## Table of Fermi velocity, transverse speed of sound and Poisson's ratio for crystals that contain lithium

Calculations with PBE in CP2K 2026.2 provided the Fermi velocity, transverse speed of sound and Poisson's ratio of the 7 crystals that contain lithium in the table.

```
crystal	mean Fermi velocity (×10⁵ m/s)	transverse speed of sound (km/s)	Poisson's ratio
Li2Ag (P6/mmm)	8.33	1.80	0.3243
LiIn2Rh (Heusler)	8.39	2.05	0.3291
LiIn2Ir (Heusler)	8.57	1.91	0.3391
LiAlAg2 (Heusler)	12.30	2.29	0.3013
LiInS (P4/mmm)	6.30	2.18	0.2507
LiPt (CsCl type)	10.22	1.96	0.3040
LiIn2Ru (Heusler)	6.36	2.21	0.3181
```

The Fermi velocity ranges from 6.30 ×10⁵ m/s for LiInS to 12.30 ×10⁵ m/s for LiAlAg2. The Fermi velocity and the Poisson's ratio show no systematic relation here. The Fermi velocity is almost equal for LiInS and LiIn2Ru, at 6.30 ×10⁵ m/s and 6.36 ×10⁵ m/s. The Poisson's ratio, in contrast, is 0.2507 for LiInS and 0.3181 for LiIn2Ru. The 4 crystals that contain indium have a mean Fermi velocity of 7.41 ×10⁵ m/s, compared with 10.28 ×10⁵ m/s for the others.